Sheets that contain sulfur: work function and density of states near the Fermi level

The table below lists the work function and density of states near the Fermi level of 10 sheets that contain sulfur, and every value in it was calculated with PBE in SIESTA. For these calculations we started from crystal structures that had been relaxed with PBE+D3(BJ).

\begin{tabular}{lrrr}
\hline
crystal & form & work function (eV) & DOS within 0.2 eV of the Fermi level (states/eV per atom) \\
\hline
TaNbSe2S2 & 2 layers & 5.0 & 0.512 \\
HfNb3S8 & single layer & 5.4 & 0.419 \\
ZrHfNbS6 & single layer & 5.5 & 0.348 \\
VSnSeS3 & 2 layers & 5.7 & 0.474 \\
NbWS4 & 2 layers & 5.8 & 0.368 \\
HfVS4 & single layer & 5.9 & 0.466 \\
TaS2 & 4 layers & 6.0 & 0.741 \\
NbMoS4 & single layer & 6.1 & 0.525 \\
NbS2 & 2 layers & 6.1 & 0.857 \\
ZrMoS4 & 2 layers & 6.1 & 0.565 \\
\hline
\end{tabular}

There is a clear trend between the density of states near the Fermi level and the work function. On the whole, the crystals with a higher density of states near the Fermi level also show a larger work function. The comparison of TaNbSe2S2 with NbWS4 goes against the trend. Although TaNbSe2S2 has the higher density of states near the Fermi level of the two, 0.512 states/eV per atom rather than 0.368 states/eV per atom, its work function is smaller: 5.0 eV against 5.8 eV.